Using PBEsol in VASP, the mean nearest-neighbour distance and band gap were calculated for 9 crystals that contain barium, and the results are tabulated below.

| crystal | structure | mean nearest-neighbour distance (Å) | band gap (eV) |
|---|---|---|---|
| BaNb2O6 | P4/mmm | 2.0610 | 1.56 |
| Ba3Ta2PbO9 | P6_3/mmc | 2.1574 | 2.91 |
| BaPbO3 | P6_3/mmc | 2.3525 | 1.08 |
| BaMo6S8 | R-3 | 2.4324 | 0.00 |
| BaNa4N2 | I4_1/amd | 2.4353 | 0.00 |
| BaMg2As2 | I4/mmm | 2.8452 | 0.39 |
| BaAg5 | P6/mmm | 2.9036 | 0.00 |
| Ba2IBrF2 | P2_1/m | 2.9075 | 4.01 |
| Ba10As5Br4Cl | R-3m | 3.2825 | 1.02 |

The largest mean nearest-neighbour distance belongs to Ba10As5Br4Cl and the smallest mean nearest-neighbour distance to BaNb2O6. Sorting by mean nearest-neighbour distance does not bring the band gap into any clear order.